For 17 crystals of space group P-6m2 I ran MACE-MPA-0 calculations in MACE. The table gives the resulting elastic constant C12, elastic constant C13, elastic constant C33 and elastic constant C44.

| crystal | C12 (GPa) | C13 (GPa) | C33 (GPa) | C44 (GPa) |
|---|---|---|---|---|
| IrRu7 | 217 | 205 | 637.4 | 185 |
| Ru4SiGe | 367 | 194 | 359.3 | 26 |
| PdPtRu2Si2 | 376 | 191 | 369.8 | 80 |
| ZrCrN2 | 71 | 140 | 616.8 | 42 |
| Pd4SiGe | 239 | 121 | 183.1 | 31 |
| Lu2GaInO6 | 126 | 118 | 217.9 | 85 |
| MgCuO2 | 153 | 105 | 260.5 | 69 |
| MgSc2PbO6 | 188 | 94 | 198.0 | 49 |
| MgGeN2 | 152 | 83 | 382.2 | 126 |
| ScHf4AlN2 | 72 | 73 | 232.3 | 67 |
| Ag2SnPbO4 | 83 | 64 | 123.5 | 10 |
| Ni3CuSn2 | 160 | 57 | 242.5 | 15 |
| MnAl9HgMo | 76 | 44 | 39.3 | 9 |
| Ca3TiAs2C | 63 | 34 | 83.0 | 7 |
| InAgPb2 | 36 | 29 | 50.5 | 12 |
| Mg3ZnSe4 | 56 | 28 | 65.5 | 29 |
| SiC | 116 | -17 | 417.9 | 81 |

The elastic constant C44 ranges from 7 GPa for Ca3TiAs2C to 185 GPa for IrRu7. Where the elastic constant C44 is higher, the elastic constant C33 is mostly higher as well. Compare Lu2GaInO6 and ZrCrN2. The elastic constant C44 of Lu2GaInO6 is higher (85 GPa against 42 GPa), but its elastic constant C33, 217.9 GPa, is lower than that of ZrCrN2, 616.8 GPa. I split the table: 3 crystals contain ruthenium, with a mean elastic constant C44 of 97 GPa. The rest have a mean of 45 GPa.